# Young's modulus, Poisson's ratio and elastic constant C33 of crystals that contain silver

With MACE-MPA-0 in MACE, the Young's modulus, Poisson's ratio and elastic constant C33 were calculated for 16 crystals that contain silver. The results are listed in the table.

| crystal | structure | Young's modulus (GPa) | Poisson's ratio | C33 (GPa) |
|---|---|---|---|---|
| Co4AgPd3 | R-3m | 185.6 | 0.3108 | 297.2 |
| InAgO2 | R-3m | 87.9 | 0.3481 | 268.0 |
| AlCo2Ag | P-6m2 | 136.0 | 0.3358 | 230.6 |
| AlCuAg | P3m1 | 91.0 | 0.3384 | 182.4 |
| FeAgAs | P4/nmm | 79.3 | 0.3797 | 172.8 |
| InNiAg | P3m1 | 66.5 | 0.3914 | 143.8 |
| Al6NiAg3 | P-3m1 | 68.2 | 0.3682 | 142.1 |
| AlCu2Ag | P4mm | 67.2 | 0.3958 | 130.3 |
| In3NiAg | P3m1 | 64.8 | 0.3490 | 116.9 |
| TiAlAg2 | P4/mmm | 84.8 | 0.3651 | 116.5 |
| Li4ZnAg2Sn | R3m | 53.1 | 0.2865 | 90.8 |
| AgAsS2 | R-3m | 58.8 | 0.3587 | 84.6 |
| Mg2AlAgS4 | I-42m | 50.0 | 0.3573 | 66.6 |
| Tl2CuAgS4 | I-4 | 38.7 | 0.3641 | 55.6 |
| In3AgSb2Se2 | P-4m2 | 37.0 | 0.3479 | 43.1 |
| Na2AgI3 | P-3m1 | 20.3 | 0.3276 | 28.0 |

In this table, no clear relation is seen between Young's modulus and Poisson's ratio. Of all entries, the Poisson's ratio of AlCu2Ag is highest (0.3958). That of Li4ZnAg2Sn is lowest (0.2865). It cannot be concluded from calculations of this kind that every crystal listed can be made. Some of them exist only on paper.